Values of Young's modulus and elastic constant C33 for 9 crystals of two elements. They were calculated in MACE with MACE-MPA-0.

| crystal | structure | Young's modulus (GPa) | C33 (GPa) |
|---|---|---|---|
| WN | WC type | 563.4 | 980.0 |
| Co2Cu3 | R-3m | 183.0 | 275.8 |
| MoSn2 | P6_422 | 127.8 | 234.7 |
| Al2Pt | P4/mmm | 111.4 | 228.5 |
| PdS | P4_2/m | 85.7 | 183.8 |
| Sc3S2 | R-3m | 124.0 | 159.8 |
| CuSe | P4_2/mmc | 27.0 | 144.4 |
| Si2Sn | I-4m2 | 78.0 | 105.4 |
| NbTe4 | P4/mcc | 64.6 | 73.3 |

The elastic constant C33 follows the Young's modulus in most cases. A higher Young's modulus tends to mean a higher elastic constant C33. Sc3S2 goes against this: its Young's modulus is higher than that of Al2Pt (124.0 GPa against 111.4 GPa), yet its elastic constant C33 is lower (159.8 GPa against 228.5 GPa). The highest Young's modulus is that of WN, at 563.4 GPa. The lowest Young's modulus is that of CuSe, at 27.0 GPa.